## Results for crystals that contain arsenic: calculated mean nearest-neighbour distance and density

Calculations with PET-OMAD-S in UPET 0.3.1 provided the mean nearest-neighbour distance and density of 15 crystals that contain arsenic, which are presented in the following table.

| crystal | structure | mean nearest-neighbour distance (Å) | density (g/cm³) |
|---|---|---|---|
| GaBAs2 | P-4m2 | 2.21 | 5.4 |
| Al2In2As3P | Cm | 2.47 | 4.5 |
| K10Au2AsP3 | P3m1 | 2.92 | 3.1 |
| GaInAs2 | R-3m | 2.70 | 6.7 |
| Ga2BAs3 | P3m1 | 2.26 | 5.3 |
| BaSrHgAs2 | P3m1 | 3.00 | 6.4 |
| Ga2AsP | P2_13 | 2.38 | 5.2 |
| In4SbAs2N | Pmm2 | 2.51 | 6.0 |
| InB2AsN2 | Cm | 1.59 | 4.1 |
| Ba5As3H | P6_3/mcm | 3.17 | 5.4 |
| Ga4BAs5 | R3m | 2.33 | 5.3 |
| Na3AsSe2S2 | P2_1 | 2.49 | 3.3 |
| AlGa4In3As8 | Pm | 2.49 | 5.2 |
| Ga3As2P | P3m1 | 2.40 | 4.9 |
| KNaGeAs2 | C2 | 2.75 | 3.4 |

GaInAs2 shows the highest density in the set, 6.7 g/cm³, while the lowest density, 3.1 g/cm³, is found for K10Au2AsP3. Within this set, the mean nearest-neighbour distance offers no reliable guide to the density. With mean nearest-neighbour distance values of 2.70 Å and 2.75 Å, GaInAs2 and KNaGeAs2 are almost indistinguishable in this respect, whereas their density values, 6.7 g/cm³ and 3.4 g/cm³, are clearly distinct.

Calculations of this kind do not establish whether all of these crystals can be made, and some of them exist only on paper.